For 8 crystals of space group P-4m2, the band gaps were calculated with PBEsol, using PySCF. The results are collected in the table that follows. All structures entered the calculations already relaxed, the relaxation having been done with r2SCAN. Mean atomic masses follow from the chemical formulas and are therefore not computed quantities.

\begin{tabular}{lrr}
\hline
crystal & mean atomic mass (u) & band gap (eV) \\
\hline
In2BiSb & 140.09 & 0.0 \\
In3AgSb2Se2 & 106.72 & 0.0 \\
In3AgP2Se2 & 84.03 & 0.0 \\
Li4Ag2BiSb & 71.78 & 0.0 \\
Ga2AsP & 61.34 & 0.9 \\
HfSnO4 & 60.20 & 1.9 \\
InBN2 & 38.41 & 0.8 \\
GaBN2 & 27.14 & 3.1 \\
\hline
\end{tabular}

Crystals with a larger band gap tend, on the whole, to have a lower mean atomic mass. The tendency does not hold everywhere. For Ga2AsP, the band gap is 0.9 eV, above the 0.8 eV of InBN2, but the mean atomic mass of Ga2AsP, 61.34 u, is higher than that of InBN2, 38.41 u. The 3 crystals that contain antimony have a mean band gap of 0.0 eV, the others one of 1.3 eV.

The band gaps given by PBEsol generally fall below the measured ones.